### Table of density, band gap and volume per atom, crystals that contain gallium

This table holds calculated density, band gap and volume per atom for 13 crystals that contain gallium. The calculations used PBE as implemented in ABINIT.

```
crystal        structure  density (g/cm³)  band gap (eV)  volume per atom (Å³)
Al3Ga2InSb6         P31m              4.8          0.195                31.040
Al5GaSb6            P3m1              4.3          0.588                30.111
GaInSbP             Pmm2              5.0          0.000                28.115
GaInAs2              R3m              5.2          0.000                26.734
AlGa3In2As3P3         P1              4.5          0.698                24.014
GaAlAs2              R3m              4.3          0.673                23.638
SrGaSnH             P3m1              5.1          0.384                22.589
ZnGa2S4              I-4              3.6          2.231                21.648
AlGa5P6             P3m1              3.7          1.363                20.901
AlGaPN               R3m              3.7          0.000                15.951
GaIn3N4               Pm              6.5          0.000                14.969
GaN              WC type              6.7          0.000                10.354
Be2GaN2Cl          P-6m2              4.1          0.831                10.127
```

Where the density is higher, the band gap is usually smaller. AlGa3In2As3P3 has a higher density than AlGaPN (4.5 g/cm³ against 3.7 g/cm³). Its band gap is nevertheless larger: 0.698 eV against 0.000 eV. Range of the density: from 3.6 g/cm³ for ZnGa2S4 to 6.7 g/cm³ for GaN. Mean density: 4.2 g/cm³ for the 6 crystals that contain aluminium, 5.2 g/cm³ for the rest.